## Table of crystals of space group P4/mmm with their computed volume per atom and density

For 12 crystals of space group P4/mmm we calculated the volume per atom and density with r2SCAN in VASP, and the table collects the results. Unlike the other columns, the mean atomic mass is fixed by the formula alone.

```
crystal     volume per atom (Å³)  mean atomic mass (u)  density (g/cm³)
GaCuRe2                   13.514                   126             15.5
CdPt                      17.138                   154             14.9
HfInN2                    12.363                    80             10.8
HfNbCr2Mo4                15.318                    95             10.3
CdAg                      18.755                   110              9.8
SnPb3Se4                  28.989                   132              7.6
La2NiSnO6                 12.760                    55              7.2
NiPtSi4                   14.523                    61              7.0
ZnSn3Te4                  30.148                   116              6.4
Al5Mo3                    15.075                    53              5.8
Ca2ZrTaO6                 13.342                    45              5.6
LiCu                      12.565                    35              4.7
```

Roughly speaking, the crystals that have the larger volume per atom are also the ones with the higher mean atomic mass, though there are exceptions. Not every pair fits. For HfNbCr2Mo4 the volume per atom is 15.318 Å³ and for GaCuRe2 it is 13.514 Å³, so HfNbCr2Mo4 is ahead there. Its mean atomic mass, however, is lower: 95 u for HfNbCr2Mo4, 126 u for GaCuRe2.